Mean nearest-neighbour distance, work function and surface energy of films with (001) faces that contain palladium: calculated values

This table holds calculated mean nearest-neighbour distance, work function and surface energy for 9 films with (001) faces that contain palladium. The calculations used r2SCAN and were run in VASP 6.6.1.

| crystal | crystal structure | film | mean nearest-neighbour distance (Å) | work function (eV) | surface energy (J/m²) |
|---|---|---|---|---|---|
| PdSe2(001) | Pa-3 | 12.5 Å | 2.4518 | 5.01 | 0.269 |
| PdF2(001) | rutile | 6.9 Å | 1.9988 | 5.34 | 0.658 |
| PdPtAs4(001) | P2_1/c | 9.0 Å | 2.4405 | 5.13 | 1.053 |
| PdSn(001) | Pnma | 12.6 Å | 2.6684 | 4.29 | 1.076 |
| Pd4Se(001) | P-42_1c | 11.3 Å | 2.4572 | 4.72 | 1.268 |
| Pd4S(001) | P-42_1c | 8.3 Å | 2.2922 | 4.73 | 1.387 |
| Pd(001) | Fd-3m | 8.4 Å | 2.6289 | 4.89 | 1.630 |
| HfPdSi(001) | Pnma | 15.0 Å | 2.5570 | 3.81 | 2.544 |
| Ni4Pd(001) | C2/m | 10.6 Å | 2.4374 | 4.43 | 2.562 |

Where the surface energy is higher, the work function is mostly smaller. The tendency does not hold for Pd(001) and PdSn(001). With 1.630 J/m² against 1.076 J/m², Pd(001) has the higher surface energy, but its work function, 4.89 eV, is larger than that of PdSn(001), 4.29 eV.